# Results for indium vacancies: maximum gap near the Fermi level and defect formation energy

The values below were calculated, not measured. They cover maximum gap near the Fermi level and defect formation energy for 11 indium vacancies and were obtained with r2SCAN in VASP 6.6.1.

| crystal | crystal structure | defect | max. gap near the Fermi level (eV) | defect formation energy (eV) |
|---|---|---|---|---|
| GaIn5Se6 | – | In vacancy (site 4 of 5), sheet, cell of 35 atoms | 1.553 | 2.81 |
| AlGa2InAs4 | P-4m2 | In vacancy, cell of 63 atoms | 0.800 | 3.37 |
| GaIn5Sb2P4 | C222 | In vacancy (site 3 of 3), cell of 23 atoms | 0.395 | 3.69 |
| InSbSe3 | – | In vacancy, sheet, cell of 34 atoms | 1.098 | 4.02 |
| In7As6P | R3 | In vacancy (site 1 of 3), cell of 27 atoms | 0.389 | 4.21 |
| In4AsP3 | P3m1 | In vacancy (site 4 of 4), cell of 31 atoms | 0.749 | 4.49 |
| In5AsP4 | Cm | In vacancy (site 4 of 5), cell of 29 atoms | 0.867 | 4.89 |
| Sc3InN4 | I4/mmm | In vacancy, cell of 31 atoms | 0.832 | 5.12 |
| AlIn5N6 | P3m1 | In vacancy (site 2 of 5), cell of 35 atoms | 0.216 | 6.47 |
| YInO3 | R32 | In vacancy, cell of 29 atoms | 2.603 | 9.39 |
| In2O3 | Ia-3 | In vacancy (site 1 of 2), cell of 39 atoms | 1.499 | 9.97 |

At the top of the range in maximum gap near the Fermi level stood the In vacancy in YInO3 with 2.603 eV, and at the bottom the In vacancy in AlIn5N6 with 0.216 eV. The defect formation energy and the maximum gap near the Fermi level did not follow each other in any clear way here. Crystals that contain phosphorus, 4 in all, averaged 0.600 eV in maximum gap near the Fermi level, against 1.229 eV for the remaining ones.